Notes on band gap and effective hole mass in crystals that contain tellurium

Calculated band gap and effective hole mass for 10 crystals that contain tellurium (LDA, GPAW 26.7.0). Before these runs the structures were relaxed with a different method, rev-vdW-DF2. Unlike the other columns, the mean atomic mass follows from the formula alone.

\begin{tabular}{lrrrr}
\hline
crystal & structure & band gap (eV) & mean atomic mass (u) & hole mass (mₑ) \\
\hline
Ge8Te2Se3S3 & Pm & 0.31 & 73 & 0.31 \\
Sn8Te2Se3S3 & Pm & 0.34 & 96 & 0.31 \\
WMo3Te5S3 & Pm & 0.69 & 100 & 2.13 \\
MoTeSe & P6\_3mc & 0.63 & 101 & 1.17 \\
AgBiTeCl2 & Cmcm & 1.50 & 103 & 1.02 \\
Ge3PbTe3S & Pm & 0.34 & 105 & 0.70 \\
WMoTe2SeS & P3m1 & 0.49 & 108 & 1.11 \\
WMoTe3S & Pmc2\_1 & 0.60 & 116 & 1.66 \\
W2Mo2Te7S & Pm & 0.63 & 124 & 2.48 \\
Sn2Pb2Te3Se & Pm & 0.34 & 139 & 0.20 \\
\hline
\end{tabular}

W2Mo2Te7S has the largest effective hole mass, at 2.48 mₑ. Sn2Pb2Te3Se has the smallest, at 0.20 mₑ. In crystals whose effective hole mass is larger, the band gap is mostly larger. Against the trend, WMoTe3S has a band gap of 0.60 eV, smaller than the 1.50 eV of AgBiTeCl2, even though its effective hole mass of 1.66 mₑ is larger than the 1.02 mₑ of AgBiTeCl2. Averaged over the 4 crystals that contain tungsten, the effective hole mass is 1.84 mₑ. The remaining crystals average 0.62 mₑ.